Here we look at 9 films with (010) faces that contain oxygen. For each one, the ionisation energy, electron affinity and band gap were calculated with LDA, using CP2K. The crystal structures used here had already been relaxed with PBEsol, which is a different method.

```json
[
  {"crystal": "AlHO2(010)", "crystal structure": "Pnma", "film": "7.1 Å", "ionisation energy (eV)": 6.789, "electron affinity (eV)": 2.91, "band gap (eV)": 3.875},
  {"crystal": "GaHO2(010)", "crystal structure": "Pnma", "film": "6.0 Å", "ionisation energy (eV)": 7.768, "electron affinity (eV)": 4.89, "band gap (eV)": 2.881},
  {"crystal": "ScAl2InO6(010)", "crystal structure": "P2_1/c", "film": "5.1 Å", "ionisation energy (eV)": 6.552, "electron affinity (eV)": 4.53, "band gap (eV)": 2.020},
  {"crystal": "Ti2N2O(010)", "crystal structure": "Cmc2_1", "film": "12.0 Å", "ionisation energy (eV)": 4.839, "electron affinity (eV)": 2.87, "band gap (eV)": 1.974},
  {"crystal": "ScAlCu2O4(010)", "crystal structure": "C2/m", "film": "7.6 Å", "ionisation energy (eV)": 4.694, "electron affinity (eV)": 2.75, "band gap (eV)": 1.949},
  {"crystal": "MgZn3O4(010)", "crystal structure": "Cm", "film": "4.9 Å", "ionisation energy (eV)": 6.149, "electron affinity (eV)": 4.32, "band gap (eV)": 1.829},
  {"crystal": "TiSiN2O(010)", "crystal structure": "Cc", "film": "8.7 Å", "ionisation energy (eV)": 5.438, "electron affinity (eV)": 3.71, "band gap (eV)": 1.724},
  {"crystal": "ZrTiPb2O6(010)", "crystal structure": "Amm2", "film": "4.0 Å", "ionisation energy (eV)": 5.309, "electron affinity (eV)": 4.08, "band gap (eV)": 1.232},
  {"crystal": "ScIn2Cu3O6(010)", "crystal structure": "C2/m", "film": "9.8 Å", "ionisation energy (eV)": 4.807, "electron affinity (eV)": 4.18, "band gap (eV)": 0.623}
]
```

The band gap and the ionisation energy tend to rise together in this table, although not without exception. Compared with ZrTiPb2O6(010), ScAlCu2O4(010) has the larger band gap (1.949 eV against 1.232 eV), yet its ionisation energy of 4.694 eV is lower than the 5.309 eV of ZrTiPb2O6(010). The largest band gap in this table is that of AlHO2(010), 3.875 eV, while the smallest is that of ScIn2Cu3O6(010), 0.623 eV.